**Formation energy, mean nearest-neighbour distance and density for crystals of four elements**

Calculated values of formation energy, mean nearest-neighbour distance and density are reported here for 13 crystals of four elements. They were obtained with GPAW at the PBE level.

```
crystal     structure  formation energy (eV/atom)  mean nearest-neighbour distance (Å)  density (g/cm³)
HfTaSiC        P4/mmm                      −0.189                                2.458           11.060
ZrMoCN            R3m                      −0.748                                2.212            7.822
NaLaHf2O6      P4/mmm                      −3.182                                2.219            7.291
BaAl2SnO6          R3                      −2.363                                2.002            5.757
Sr2VInO6       P4/mmm                      −2.289                                2.120            5.484
ZrCdSeC          P3m1                       0.022                                2.229            5.295
AlGaSbN          P3m1                       0.079                                2.138            4.925
Ti4AlInP2       P-6m2                      −0.723                                2.525            4.652
Al2GaSb2P          Cm                      −0.272                                2.497            4.133
Na2LiGaAs2       Cmce                      −0.561                                2.745            3.538
BaSrLi2H6      P4/mmm                      −0.505                                2.097            3.386
KSbP2O8           R-3                      −1.941                                1.711            3.250
NaLiPdH4        I-4m2                      −0.255                                1.860            2.868
```

Across the table, the formation energy is highest for AlGaSbN (0.079 eV/atom) and lowest for NaLaHf2O6 (−3.182 eV/atom). For the crystals considered here, knowing the formation energy gives little indication of the mean nearest-neighbour distance. Of the crystals listed, 4 contain oxygen. Their formation energy averages −2.444 eV/atom, whereas the remaining crystals average −0.350 eV/atom.

Volumes obtained with PBE tend to be somewhat larger than measured values, so the corresponding densities are slightly underestimated.